All entries in the table come from HISS calculations in the unnamed plane-wave code and give the density of states near the Fermi level, change in volume per atom and distance to the site's neighbours of 10 point defects in crystals that contain oxygen.

```
crystal   crystal structure                      defect  DOS within 0.4 eV of the Fermi level (states/eV per atom)  change in volume (%)  mean distance to neighbours (Å)
Sc6In2O               Fm-3m  Si-doped, cell of 36 atoms                                                      0.799                −1.556                            3.041
Sr2RuO4              I4/mmm                      25% Cl                                                      0.097                32.584                            2.484
RuO2                   Pa-3                      25% Bi                                                      0.163                14.724                            2.315
Ba2Nb5O9             P4/mmm  Sb-doped, cell of 32 atoms                                                      0.144                 3.880                            2.282
Ti2O              CdI2 type   F-doped, cell of 27 atoms                                                      0.272                 0.938                            2.213
SrCu2O3                Cmmm                     5.56% F                                                      0.212                 0.906                            2.116
Sr2Cu3O5               Cmmm   S-doped, cell of 40 atoms                                                      0.110                 1.251                            2.106
NbO                   Pm-3m                     4.17% W                                                      0.238                −0.294                            2.055
IrO2                 rutile                    12.5% Se                                                      0.187                −0.560                            1.823
SrCuO2               P4/mmm                    12.5% Al                                                      0.122                 0.545                            1.819
```

Of all entries, Si-doped Sc6In2O has the highest density of states near the Fermi level, at 0.799 states/eV per atom, and Sr2RuO4 with 25% Cl the lowest density of states near the Fermi level, at 0.097 states/eV per atom. Across the table, a larger change in volume per atom generally occurs with a lower density of states near the Fermi level. The trend does not hold for F-doped Ti2O and IrO2 with 12.5% Se, among others: F-doped Ti2O has the larger change in volume per atom of the two (0.938 % against −0.560 %) but a higher density of states near the Fermi level (0.272 states/eV per atom against 0.187 states/eV per atom).